# Crystals that contain platinum: degree of spin polarisation near the Fermi level and density of states near the Fermi level

For 10 crystals that contain platinum, the degree of spin polarisation near the Fermi level and density of states near the Fermi level were calculated with PBE in CP2K, and the results are collected below. The mean atomic mass listed here follows from the formula and is not an outcome of the calculations.

| crystal | degree of spin polarisation (%) | mean atomic mass (u) | DOS within 0.2 eV of the Fermi level (states/eV per atom) |
|---|---|---|---|
| Hf2CoPt3Si4 (P-4m2) | 0.94 | 111 | 0.531 |
| CrCd2FePt2 (R3m) | 7.46 | 120 | 0.719 |
| MnPtTe2 (P-3m1) | 9.65 | 126 | 0.562 |
| MnNiPdPt (Pmmm) | 13.10 | 104 | 0.802 |
| FePt2 (P-3m1) | 37.07 | 149 | 0.748 |
| Al2CoNi2Pt (P4mm) | 41.39 | 71 | 0.815 |
| FeCoNiPt (Pmmm) | 54.51 | 92 | 0.667 |
| Fe2CoPt (R3m) | 56.10 | 91 | 0.775 |
| Ni7Pt (Fm-3m) | 78.00 | 76 | 1.544 |
| CoPt (CsCl type) | 87.45 | 127 | 1.518 |

- The degree of spin polarisation near the Fermi level and the density of states near the Fermi level largely go together: a higher degree of spin polarisation near the Fermi level usually comes with a higher density of states near the Fermi level.
- Not every pair fits, however. Compared with MnNiPdPt, FeCoNiPt has the higher degree of spin polarisation near the Fermi level, 54.51 % against 13.10 %, and still its density of states near the Fermi level of 0.667 states/eV per atom is lower than the 0.802 states/eV per atom of MnNiPdPt.
- Of the crystals in the table, CoPt has the highest degree of spin polarisation near the Fermi level, at 87.45 %, while Hf2CoPt3Si4 has the lowest, at 0.94 %.